## Calculated net spin moment per atom and density of states near the Fermi level for single layers

Values of net spin moment per atom and density of states near the Fermi level for 7 single layers follow. They were calculated with LDA (VWN) in FLEUR. Structures were relaxed beforehand with PBE.

```
crystal,net moment per atom (μB),DOS within 0.2 eV of the Fermi level (states/eV per atom)
CrSe2,0.705,0.9
ZrTaMoSe6,0.000,0.6
NiBi2Te2S2,0.191,0.7
ZrTaMoS6,0.000,0.7
ZrTaMoTe6,0.000,0.6
VO2,0.171,0.7
VS2,0.202,0.8
```

The 3 crystals that contain molybdenum have a mean net spin moment per atom of 0.000 μB, the others one of 0.317 μB. Net spin moment per atom and density of states near the Fermi level tend to rise together.